### Crystals of three elements, computed Young's modulus and Poisson's ratio

The table lists Young's modulus and Poisson's ratio for 9 crystals of three elements. All values were calculated with GFN1-xTB in tblite 0.8.0.

| crystal | structure | Young's modulus (GPa) | Poisson's ratio |
|---|---|---|---|
| ZrW3Se8 | P-6m2 | 69.5 | 0.2753 |
| Ga4SbAs5 | Cm | 69.9 | 0.3141 |
| AlGa2As3 | P3m1 | 72.7 | 0.2888 |
| Al4AsP3 | R3m | 91.0 | 0.2806 |
| Ru3PbO8 | C2/m | 152.2 | 0.3046 |
| LiZnC12 | P6/mmm | 176.5 | 0.2496 |
| HfSi5N8 | I-4 | 177.9 | 0.3432 |
| TaSi4C5 | Cm | 221.9 | 0.2987 |
| Si3PbC4 | Cm | 264.6 | 0.2484 |

HfSi5N8 has the highest Poisson's ratio in the table, 0.3432. The lowest Poisson's ratio belongs to Si3PbC4, with 0.2484. The Young's modulus varies without clear relation to the Poisson's ratio.